This table collects 15 crystals that contain lithium together with their density and volume per atom. The values come from calculations with PBE, run in VASP 6.6.1. Unlike the other columns, the mean atomic mass is not calculated from the crystal structure but from the formula alone.

```
crystal                    density (g/cm³)  volume per atom (Å³)  mean atomic mass (u)
Li5Au3 (Im-3m)                         8.5                  15.3                  78.2
LiZr2Mo (P6/mmm)                       5.9                  20.0                  71.3
BaLiMnF (P4/nmm)                       4.5                  20.3                  54.6
LiNb (P4/mmm)                          4.9                  17.0                  49.9
LiSnF3 (cubic perovskite)              3.0                  20.2                  36.5
LiGeN (I4mm)                           2.8                  18.6                  31.2
LiMg6Mo (R-3m)                         2.2                  24.0                  31.1
LiTmH4 (F-43m)                         6.0                   8.3                  30.0
LiP3 (Fdd2)                            2.2                  18.9                  25.0
LiAl2O3 (R32)                          3.4                   9.0                  18.2
Li2AlO (C2/m)                          1.9                  12.7                  14.2
NaLiB2 (P-6m2)                         1.6                  13.3                  12.9
Li3F2 (C2)                             1.3                  15.4                  11.8
LiBe2 (P1)                             1.5                   9.4                   8.3
Li2H (I4/mmm)                          0.6                  14.1                   5.0
```

- Crystals with a higher mean atomic mass mostly have a higher density as well.
- Here is one case that does not fit: the mean atomic mass is 54.6 u for BaLiMnF and 30.0 u for LiTmH4, while the density is 4.5 g/cm³ for BaLiMnF and 6.0 g/cm³ for LiTmH4, so BaLiMnF has the lower density of the two.
- Each atom in BaLiMnF takes up 20.3 Å³, while each atom in LiTmH4 takes up 8.3 Å³. This difference in volume is why BaLiMnF is less dense, even with its heavier atoms.
- Here is one more case that breaks the pattern. The mean atomic mass is higher for LiMg6Mo (31.1 u) than for LiAl2O3 (18.2 u), yet the density of LiMg6Mo, 2.2 g/cm³, is lower than the 3.4 g/cm³ found for LiAl2O3.
- LiMg6Mo has the heavier atoms but also the larger volume per atom, 24.0 Å³ compared with 9.0 Å³ for LiAl2O3. The extra room explains why LiMg6Mo ends up the less dense of the two.
- The density runs from 0.6 g/cm³ for Li2H up to 8.5 g/cm³ for Li5Au3.